Calculated values of the Grüneisen parameter, entropy at 298 K, estimated Vickers hardness and linear thermal expansion coefficient at 300 K are reported for 7 crystals of two elements. VASP was used throughout, with PBEsol as the method.

| crystal | structure | Grüneisen parameter at 300 K | entropy at 298 K (J/(K·mol of atoms)) | estimated Vickers hardness (GPa) | linear thermal expansion at 300 K (×10⁻⁶/K) |
|---|---|---|---|---|---|
| SiC7 | P-43m | 0.831 | 4.33 | 52 | 1.8 |
| SiGe | Pmma | 0.581 | 25.76 | 9 | 4.0 |
| SiSn7 | P-43m | 0.548 | 41.17 | 4 | 4.8 |
| InP | P4_2/mnm | 0.497 | 32.94 | 3 | 3.9 |
| Si7Sn | R3m | 0.443 | 22.39 | 7 | 2.9 |
| Si3Ge | Fmm2 | 0.388 | 23.41 | 7 | 2.6 |
| Si5C | I-4m2 | 0.226 | 18.02 | 10 | 1.3 |

Crystals with a higher estimated Vickers hardness tend to have a lower entropy at 298 K. An exception is found for SiGe and Si7Sn. The estimated Vickers hardness of SiGe is higher (9 GPa against 7 GPa), yet its entropy at 298 K is higher (25.76 J/(K·mol of atoms) against 22.39 J/(K·mol of atoms)). Of all entries, SiC7 shows the highest estimated Vickers hardness (52 GPa) and InP the lowest (3 GPa).